The table below lists the electron affinity, minimum direct gap and ionisation energy I have calculated so far for 15 films that contain aluminium, using HSE06 in VASP. I did not relax the structures in this step. They come from an earlier relaxation with PBE.

| crystal | crystal structure | film | electron affinity (eV) | minimum direct gap (eV) | ionisation energy (eV) |
|---|---|---|---|---|---|
| ScAlN2(110) | P4/mmm | 6.5 Å | 2.025 | 2.2 | 4.3 |
| AlN(11-20) | P6_3/mmc | 9.9 Å | 2.337 | 3.1 | 5.4 |
| AlAuC2N4(010) | C2/m | 7.9 Å | 2.783 | 3.5 | 6.3 |
| AlInAsP(11-20) | R3m | 4.1 Å | 3.362 | 2.7 | 6.0 |
| AlP(10-10) | wurtzite | 10.1 Å | 3.602 | 2.7 | 6.2 |
| AlAs(11-20) | wurtzite | 10.1 Å | 3.675 | 2.5 | 5.9 |
| AlGaInAs3(11-20) | P3m1 | 8.3 Å | 3.706 | 1.9 | 5.5 |
| AlBSbAs(11-20) | R3m | 3.9 Å | 3.752 | 2.0 | 5.7 |
| AlInP2(11-20) | R3m | 16.2 Å | 3.889 | 2.3 | 5.8 |
| Al4InAs2P3(010) | Cm | 8.0 Å | 3.908 | 2.2 | 6.0 |
| Al2PN(11-20) | P3m1 | 15.7 Å | 4.073 | 1.3 | 5.4 |
| Al2CO(100) | Ima2 | 7.9 Å | 4.227 | 1.2 | 5.4 |
| Al4Sb2AsP(11-20) | R3m | 10.5 Å | 4.250 | 1.6 | 5.4 |
| GaAlSb2(11-20) | R3m | 6.6 Å | 4.550 | 0.9 | 5.1 |
| Al5As2P3(11-20) | R3m | 5.9 Å | 4.929 | 1.0 | 5.9 |

Among these results, ScAlN2(110) has the smallest electron affinity (2.025 eV) and Al5As2P3(11-20) the largest electron affinity (4.929 eV). I see a general tendency for a larger minimum direct gap to go with a smaller electron affinity. The trend fails for AlP(10-10) and ScAlN2(110). AlP(10-10) leads in minimum direct gap, 2.7 eV to 2.2 eV, and yet its electron affinity of 3.602 eV is larger than the 2.025 eV of ScAlN2(110). Among the crystals that contain nitrogen, 4 in all, the electron affinity averages 2.804 eV, against 3.986 eV for the others.